For 7 crystals of space group Cm that contain nitrogen, we calculated formation energy and effective electron mass with PBEsol, using Quantum ESPRESSO. The results are given in the following table. The mean atomic mass listed in the table is not a calculated result. It follows directly from the chemical formula.

```
crystal	formation energy (eV/atom)	electron mass (mₑ)	mean atomic mass (u)
GaIn4BN6	-0.228	0.1	51.99
GaIn2B3N6	-0.325	0.3	34.65
ScGaB2N4	-0.764	0.8	24.04
ScGa5N6	-0.768	0.2	39.80
Sc3GaInN5	-1.222	0.5	38.94
ScAl2GaN4	-1.271	0.3	28.08
Al7InN8	-1.285	0.3	25.98
```

The effective electron mass ranges from 0.1 mₑ for GaIn4BN6 to 0.8 mₑ for ScGaB2N4. There is a general tendency for the mean atomic mass to be lower in crystals whose effective electron mass is larger. An exception is found in Sc3GaInN5 and ScAl2GaN4. The effective electron mass is 0.5 mₑ for Sc3GaInN5 and 0.3 mₑ for ScAl2GaN4, so Sc3GaInN5 has the larger effective electron mass, while its mean atomic mass, 38.94 u, is higher than that of ScAl2GaN4, 28.08 u.